Crystals that contain aluminium: calculated c-axis phonon-limited resistivity at 300 K, mean nearest-neighbour distance and density

For 6 crystals that contain aluminium, the c-axis phonon-limited resistivity at 300 K, mean nearest-neighbour distance and density were calculated with PBEsol in the unnamed code and are given in the table.

```
crystal     structure  c-axis phonon-limited resistivity at 300 K (μΩ cm)  mean nearest-neighbour distance (Å)  density (g/cm³)
Al4Co            I4/m                                                9.74                                 2.64            3.994
LaAl4          I4/mmm                                               16.53                                 2.73            3.949
Al5Ir          I4/mcm                                               43.31                                 2.56            5.494
Al4Cu            I4/m                                                4.50                                 2.73            3.786
Ti3Al2MoN2       P3m1                                              112.85                                 2.24            5.199
Li3Al2           R-3m                                               11.67                                 2.71            1.564
```

The c-axis phonon-limited resistivity at 300 K ranges from 4.50 μΩ cm for Al4Cu to 112.85 μΩ cm for Ti3Al2MoN2. The c-axis phonon-limited resistivity at 300 K tends to fall as the mean nearest-neighbour distance rises across the table. LaAl4 and Al4Co are one exception to this tendency: LaAl4 has the larger mean nearest-neighbour distance (2.73 Å against 2.64 Å), yet its c-axis phonon-limited resistivity at 300 K is higher (16.53 μΩ cm against 9.74 μΩ cm).